The following values are calculated, not measured: change in volume per atom and distance to the site's neighbours for 9 arsenic-doped crystals, obtained with MACE-MPA-0 in MACE.

```
crystal     crystal structure                      defect  change in volume (%)  mean distance to neighbours (Å)
WSiGe                    Cmcm  As-doped, cell of 36 atoms                 0.766                            2.720
Cd5HgTe3S3               P3m1  As-doped, cell of 36 atoms                -1.103                            2.604
ThSiS                  I4/mmm  As-doped, cell of 30 atoms                 0.538                            2.950
Cu2ZnSnSe4              I-42m  As-doped, cell of 40 atoms                -0.338                            2.588
Mg4TeSe3                P-43m  As-doped, cell of 32 atoms                 1.462                            2.540
ZnCdTeSe                  R3m  As-doped, cell of 28 atoms                 0.397                            2.563
AlCuO2               P6_3/mmc  As-doped, cell of 32 atoms                 3.917                            2.448
Fe2SiGe                 P-6m2  As-doped, cell of 36 atoms                 0.387                            2.399
Ti2Pt2SiGe              P-4m2  As-doped, cell of 24 atoms                 0.026                            2.609
```

Of the crystals listed, As-doped ThSiS has the largest distance to the site's neighbours, at 2.950 Å, while As-doped Fe2SiGe has the smallest, at 2.399 Å. Comparing the distance to the site's neighbours with the change in volume per atom across the table, no consistent relation emerges.